We computed the extinction coefficients at 193 nm of 8 crystals of three elements at the MGGAC level in VASP, and the table gathers the values. Before the calculations reported here, each structure was relaxed with r2SCAN. The mean atomic mass needs no calculation beyond the formula of each crystal.

| crystal | structure | extinction coefficient at 193 nm | mean atomic mass (u) |
|---|---|---|---|
| Pb3Te2Se | I4/mmm | 1.389 | 159 |
| Lu3AlN | Pm-3m | 1.657 | 113 |
| Ge3Te2Se | I4/mmm | 1.339 | 92 |
| TiSnBr6 | Fm-3m | 0.486 | 81 |
| Y3AlN | Pm-3m | 1.692 | 62 |
| CuInS2 | P-4m2 | 1.552 | 61 |
| YCuS2 | P-4m2 | 1.247 | 54 |
| TiSnF6 | Fm-3m | 1.695 | 35 |

The extinction coefficient at 193 nm ranges from 0.486 for TiSnBr6 to 1.695 for TiSnF6. The mean atomic mass and the extinction coefficient at 193 nm vary largely independently of each other across the table.